**Table of electron affinity and band gap for films with (110) faces**

I ran vdW-DF-C09 calculations in SIESTA for 8 films with (110) faces, and the table gives the electron affinity and band gap that came out of them. The geometries were fixed in advance by a relaxation with PBEsol, and these calculations used them as they were.

\begin{tabular}{lrrrr}
\hline
crystal & crystal structure & film & electron affinity (eV) & band gap (eV) \\
\hline
Ga2AsP(110) & – & 8 Å, As at the surface & 4.0 & 0.98 \\
RbInS2(110) & I-42d & 7.8 Å & 2.5 & 2.14 \\
Rb3I2Br(110) & P4/mmm & 9.1 Å & 1.2 & 3.47 \\
GaP(110) & zinc blende & 5.8 Å & 5.0 & 0.31 \\
ScAuSn(110) & half-Heusler & 4.5 Å & 3.6 & 0.41 \\
Sc3In2N5(110) & I4/mmm & 9.1 Å & 3.3 & 0.78 \\
ZrHfO4(110) & I4\_1/a & 7.1 Å & 2.4 & 3.49 \\
Ga2PN(110) & – & 8 Å, N at the surface & 4.9 & 0.15 \\
\hline
\end{tabular}

The largest band gap in the table belongs to ZrHfO4(110), at 3.49 eV, and the smallest to Ga2PN(110), at 0.15 eV. A larger electron affinity usually goes with a smaller band gap here. Ga2AsP(110) and ScAuSn(110) go against this: with 4.0 eV against 3.6 eV, Ga2AsP(110) has the larger electron affinity, while its band gap (0.98 eV) is larger than that of ScAuSn(110) (0.41 eV). Of the crystals in the table, 3 contain gallium. Their mean band gap is 0.48 eV, while the others average 2.06 eV.